**Effective hole mass and volume per atom for a set of crystals of space group P2_1/m**

For 7 crystals of space group P2_1/m, the effective hole mass and volume per atom were calculated with PBE using the unnamed code. The results are collected in the following table. The column for mean atomic mass requires no calculation of the kind described above. It is determined by the formula.

```
crystal       hole mass (mₑ)  mean atomic mass (u)  volume per atom (Å³)
Sb2Te2Se               0.194                 115.5                33.118
Sb2Te2S                0.200                 106.2                33.033
NaLiSb2Se4             0.403                  73.7                25.873
Ba2Cd2BiAsF2           0.274                 102.7                25.815
TaNbO5                 2.444                  50.6                14.221
BeAlGaO4               2.637                  24.2                11.104
BeAl2O4                2.366                  18.1                10.581
```

BeAlGaO4 shows the largest effective hole mass, 2.637 mₑ, whereas Sb2Te2Se shows the smallest, 0.194 mₑ. The mean atomic mass and the effective hole mass tend to move in opposite directions: where the mean atomic mass is higher, the effective hole mass is mostly smaller. Comparing TaNbO5 with BeAl2O4 gives a counterexample. The mean atomic mass is higher for TaNbO5 (50.6 u against 18.1 u), while the effective hole mass is larger (2.444 mₑ against 2.366 mₑ). For the 3 entries that contain oxygen, the effective hole mass averages 2.482 mₑ. The remaining entries average 0.268 mₑ.

As a rule, PBE yields volumes a little above the measured ones. The densities are correspondingly slightly underestimated.